The table lists 11 crystals that contain strontium with their band gap, effective electron mass and formation energy. We calculated these values with PBEsol, using CP2K 2026.2. The mean atomic mass column requires no calculation. The formula alone determines it.

```
crystal,structure,band gap (eV),electron mass (mₑ),mean atomic mass (u),formation energy (eV/atom)
Sr3HfTi2O9,P-3m1,2.183,0.6,45.4,-3.35
SrLi2Ta2O7,I4/mmm,2.145,0.4,47.9,-2.95
Sr3Ti2SnO9,P4/mmm,1.803,0.6,41.4,-2.88
SrTi2PbO6,I-42m,1.730,0.6,48.7,-2.82
SrYGaO4,I4mm,3.747,0.6,44.3,-2.78
Sr2ZrPbO6,P4/mmm,1.023,0.2,57.0,-2.49
Sr2BiSbO6,C2/m,1.961,0.4,60.2,-2.04
Sr3AsBr3,Pm-3m,1.331,0.4,82.5,-1.89
SrMgS2,P4/mmm,1.503,0.2,44.0,-1.64
Sr3GeSe,P3m1,0.381,0.2,82.9,-0.84
SrZn2AsP,P3m1,0.398,0.1,64.9,-0.64
```

The band gap spans from 0.381 eV for Sr3GeSe to 3.747 eV for SrYGaO4. We observe a positive trend between the effective electron mass and the band gap. Exceptions may occur. Compare SrTi2PbO6 with SrLi2Ta2O7. The effective electron mass is larger for SrTi2PbO6 (0.6 mₑ against 0.4 mₑ). The band gap is smaller for SrTi2PbO6 (1.730 eV against 2.145 eV). The mean band gap is 2.085 eV over the 7 crystals that contain oxygen. It is 0.903 eV over the remaining crystals.